Crystals of space group I-4m2 that contain germanium: calculated mean nearest-neighbour distance, minimum optical phonon frequency and density

Calculations with MACE-MPA-0 in MACE provided the mean nearest-neighbour distance, minimum optical phonon frequency and density of 11 crystals of space group I-4m2 that contain germanium, which are listed in the table below.

```
crystal     mean nearest-neighbour distance (Å)  min. optical phonon at Γ (cm⁻¹)  density (g/cm³)
Si9Ge                                      2.37                               97              2.6
GaGeSbS4                                   2.51                             -152              4.3
SiGe2                                      2.42                               91              4.3
InGeSbS4                                   2.61                             -181              4.5
NbAlSiGeO8                                 1.75                               61              4.6
Ge4TeSeS2                                  2.72                             -113              5.2
InGeSbSe4                                  2.80                              -85              5.7
GeBiSbSe4                                  2.85                             -121              6.3
LaGeAs                                     2.81                               36              6.5
LaGaGe                                     2.76                              -31              6.6
PtSiGe                                     2.61                               86              9.5
```

Crystals with a larger mean nearest-neighbour distance tend to have a higher density as well. The trend does not hold for InGeSbSe4 and PtSiGe. Although the mean nearest-neighbour distance of InGeSbSe4 is larger, at 2.80 Å compared with 2.61 Å, its density is lower: 5.7 g/cm³ against 9.5 g/cm³. Of all entries, PtSiGe shows the highest density and Si9Ge the lowest, with values of 9.5 g/cm³ and 2.6 g/cm³. Imaginary phonon frequencies are listed in the table as negative values. Any such entry indicates that the structure, as given, is not stable.